Computed minimum direct gap and refractive index for crystals that contain silicon

With PBE in Quantum ESPRESSO, the minimum direct gap and refractive index were calculated for 8 crystals that contain silicon. The table collects the results. These calculations start from structures that had already been relaxed with PBEsol. Unlike the other columns, the mean atomic mass was not calculated but taken from the formula.

```
crystal	structure	minimum direct gap (eV)	mean atomic mass (u)	long-wavelength refractive index
TiPtSi	half-Heusler	1.76	90	4.231
ZrPtSi	half-Heusler	1.90	105	4.013
Si3N4	Fd-3m	3.44	20	2.290
Si3N4	P6_3/m	4.52	20	2.062
Mg4SiPbO8	F-43m	1.84	33	1.976
Mg4TiSiO8	F-43m	4.70	22	1.857
Mg4SiGeO8	F-43m	4.03	23	1.794
Ag2SiF6	Fm-3m	2.76	40	1.631
```

A higher mean atomic mass usually comes with a smaller minimum direct gap in this table, with some exceptions. Not every pair follows this. Mg4TiSiO8 has a higher mean atomic mass than Si3N4 (Fd-3m), 22 u against 20 u, yet its minimum direct gap is larger: 4.70 eV against 3.44 eV. The largest minimum direct gap in the table belongs to Mg4TiSiO8, at 4.70 eV, and the smallest to TiPtSi, at 1.76 eV.